## Volume per atom, maximum atomic spin moment and formation energy of crystals of space group P2_1/c, calculated values

Using VASP at the PBE+U level, I obtained the volume per atom, maximum atomic spin moment and formation energy of 17 crystals of space group P2_1/c, as listed below. I did not calculate the mean atomic mass. It is fixed by the chemical formula alone.

| crystal | volume per atom (Å³) | max. spin moment of an atom (μB) | formation energy (eV/atom) | mean atomic mass (u) |
|---|---|---|---|---|
| CrIn2NiO6 | 10.93 | 2.2 | -1.791 | 43.63 |
| Fe3Si2O8 | 11.37 | 4.3 | -2.370 | 27.05 |
| Y2TiCoO6 | 11.59 | 2.6 | -3.328 | 38.06 |
| NaCr3O2F6 | 11.74 | 2.9 | -2.826 | 27.08 |
| MnNiBi2O6 | 11.96 | 3.2 | -1.632 | 62.76 |
| Co2PdP2O8 | 12.00 | 2.8 | -1.968 | 31.86 |
| Mn2CrTlO6 | 12.41 | 3.9 | -1.716 | 46.22 |
| La2CoRuO6 | 12.68 | 2.6 | -2.676 | 53.38 |
| V2CuAs2O10 | 12.70 | 1.1 | -1.872 | 31.68 |
| CrSeO3F | 13.11 | 2.9 | -1.966 | 32.99 |
| FeCuF3 | 13.12 | 3.8 | -1.956 | 35.28 |
| Sr2FeB2O6 | 13.21 | 3.7 | -2.887 | 31.70 |
| LiCrF5 | 14.12 | 2.0 | -2.858 | 21.99 |
| FePO4 | 14.41 | 4.3 | -2.340 | 25.14 |
| MnAu2F8 | 16.38 | 4.6 | -1.858 | 54.62 |
| K4Na2Mn2O7 | 17.67 | 2.9 | -1.741 | 28.28 |
| Rb6Mn2O7 | 21.48 | 2.9 | -1.722 | 48.98 |

Knowing the volume per atom of a crystal in this table tells me little about its maximum atomic spin moment. The volume per atom ranges from 10.93 Å³ for CrIn2NiO6 up to 21.48 Å³ for Rb6Mn2O7.

Some of these crystals exist only on paper, and calculations like mine do not show which of them can be made.